## Computed outward shift of the neighbours and maximum shift of a host atom for point defects in crystals that contain silicon

What follows is a table of 15 point defects in crystals that contain silicon with their outward shift of the neighbours and maximum shift of a host atom, each value calculated with r2SCAN in VASP.

```
crystal    crystal structure                                                             defect  mean outward shift of neighbours (Å)  max. shift of a host atom (Å)
Si2GeC                   R3m                                       Ge vacancy, cell of 27 atoms                                 -0.37                          0.498
Si6Ge                    R3m                        Si vacancy (site 1 of 12), cell of 41 atoms                                 -0.23                          0.255
Si7C                   P-4m2                         Si vacancy (site 2 of 4), cell of 31 atoms                                 -0.10                          0.102
Si2GeN4                   P1                         N vacancy (site 8 of 16), cell of 27 atoms                                 -0.08                          0.412
NiSi3P4                I-42m                  Ni-on-Si antisite (site 2 of 2), cell of 32 atoms                                 -0.05                          0.065
Pt4SiGe                 Cmmm                                Si-on-Ge antisite, cell of 24 atoms                                 -0.05                          0.048
Si5Ge                 Cmc2_1                                Si-on-Ge antisite, cell of 36 atoms                                 -0.03                          0.041
TiSi2                   Cmcm                                Si-on-Ti antisite, cell of 30 atoms                                  0.00                          0.089
Cr3Si                  Pm-3n                                Cr-on-Si antisite, cell of 32 atoms                                  0.00                          0.017
NbSi2                 P6_222                                Nb-on-Si antisite, cell of 27 atoms                                  0.02                          0.119
MgIr2Si              Heusler                                Ir-on-Mg antisite, cell of 32 atoms                                  0.02                          0.021
Si3Ge5Sn2               Imm2                  Ge-on-Si antisite (site 1 of 2), cell of 30 atoms                                  0.04                          0.043
Si7Ge3Sn2               P3m1                  Ge-on-Si antisite (site 7 of 7), cell of 36 atoms                                  0.04                          0.051
Ni3PtSi4                  R3  Pt-on-Si antisite (next to 6 Ni, 1 Pt and 6 Si), cell of 32 atoms                                  0.05                          0.262
Si3C                    P3m1                          C vacancy (site 1 of 2), cell of 31 atoms                                  0.28                          0.709
```

The C vacancy in Si3C comes out with the largest outward shift of the neighbours in the table (0.28 Å), and the Ge vacancy in Si2GeC with the smallest outward shift of the neighbours (-0.37 Å). In this set of crystals, knowing the outward shift of the neighbours tells you little about the maximum shift of a host atom. The 7 crystals that contain germanium have a mean outward shift of the neighbours of -0.10 Å, while the others average 0.03 Å.